Computed surface energy and minimum direct gap for films that contain tellurium

Listed below are the surface energy and minimum direct gap of 14 films that contain tellurium, as calculated with PBE in VASP.

```
crystal             crystal structure    film  surface energy (J/m²)  minimum direct gap (eV)
TeO3(11-20)                      R-3c  12.6 Å                  1.010                    0.178
ZnCd2Hg2Te5(11-20)                R3m   9.3 Å                  0.146                    1.018
Cd2HgTe3(100)                   I-4m2   9.4 Å                  0.162                    1.026
Ca4TeCI2(010)                    C2/m   4.2 Å                  0.394                    1.031
Ge2TeS(010)                        Cm   6.0 Å                  0.282                    1.035
ZnCdHgTe3(010)                   Imm2   6.9 Å                  0.192                    1.141
Cd4HgTe5(100)                    Imm2   9.4 Å                  0.179                    1.166
Cd4Te3Se(010)                      Cm  11.5 Å                  0.171                    1.300
Cd5Te4Se(010)                     R3m   9.3 Å                  0.191                    1.331
Mg5Te3Se2(100)                   C2/m   4.6 Å                  0.261                    1.596
MgTe(10-10)                    P6_3mc  12.0 Å                  0.370                    1.904
CdTe(110)                 zinc blende   4.7 Å                  0.163                    1.948
ZnTe(11-20)                  wurtzite   6.5 Å                  0.218                    2.144
MgCdTe2(11-20)                   P3m1   4.6 Å                  0.204                    2.543
```

In this table, surface energy and minimum direct gap show no clear relation. At the top end of the minimum direct gap range stands MgCdTe2(11-20) with 2.543 eV. The bottom end is TeO3(11-20) with 0.178 eV. Averaged over the 3 crystals that contain magnesium, the minimum direct gap is 2.014 eV, against 1.211 eV for the rest.